**The surface energy, band gap, mean nearest-neighbour distance and ionisation energy of films that contain zinc**

The table below lists the surface energy, band gap, mean nearest-neighbour distance and ionisation energy of 15 films that contain zinc, all calculated with PBE in GPAW.

| crystal | crystal structure | film | surface energy (J/m²) | band gap (eV) | mean nearest-neighbour distance (Å) | ionisation energy (eV) |
|---|---|---|---|---|---|---|
| BaZnPF(100) | P4/nmm | 8.3 Å | 0.55 | 1.20 | 2.485 | 3.780 |
| ZnSnAs2(11-20) | P3m1 | 8.4 Å | 0.44 | 0.54 | 2.515 | 4.940 |
| ZnAs(100) | Pbca | 8.6 Å | 0.42 | 0.79 | 2.456 | 5.017 |
| ZnTe(110) | zinc blende | 13.1 Å | 0.25 | 1.56 | 2.633 | 5.188 |
| Zn3Te2S(100) | I-4m2 | 4.2 Å | 0.20 | 1.78 | 2.437 | 5.247 |
| ZnPbSeS(10-10) | P6_3mc | 3.4 Å | 0.22 | 1.43 | 2.470 | 5.248 |
| ZnHgTeSe(11-20) | R3m | 4.4 Å | 0.06 | 1.75 | 2.533 | 5.480 |
| MgZnTe2(100) | Pmn2_1 | 8.9 Å | 0.22 | 2.31 | 2.662 | 5.612 |
| ZnSe(110) | zinc blende | 12.2 Å | 0.32 | 1.65 | 2.441 | 5.699 |
| MgZn2SeS2(100) | I-4m2 | 4.0 Å | 0.33 | 2.65 | 2.315 | 5.939 |
| Zn2CdS3(100) | I-4m2 | 3.9 Å | 0.30 | 2.35 | 2.306 | 5.962 |
| ZnCdSe2(11-20) | P3m1 | 4.2 Å | 0.19 | 2.36 | 2.452 | 5.984 |
| Zn4SeS3(010) | Cm | 3.9 Å | 0.29 | 2.70 | 2.286 | 6.056 |
| ZnS(11-20) | P6_3mc | 9.6 Å | 0.40 | 2.47 | 2.307 | 6.153 |
| MgZnF4(100) | P-42_1m | 7.1 Å | 0.51 | 4.57 | 1.977 | 8.832 |

The ionisation energy spans a range from 3.780 eV for BaZnPF(100) up to 8.832 eV for MgZnF4(100). The band gap tends to follow the ionisation energy. Crystals whose ionisation energy is higher mostly show a larger band gap, though not in every case. Compare ZnSe(110) with Zn3Te2S(100). The ionisation energy is 5.699 eV for ZnSe(110) and 5.247 eV for Zn3Te2S(100), so that of ZnSe(110) is higher. Even so, the band gap of ZnSe(110), 1.65 eV, is smaller than that of Zn3Te2S(100), 1.78 eV. Among the 3 crystals that contain magnesium, the mean ionisation energy is 6.794 eV. The remaining crystals have a mean of 5.396 eV.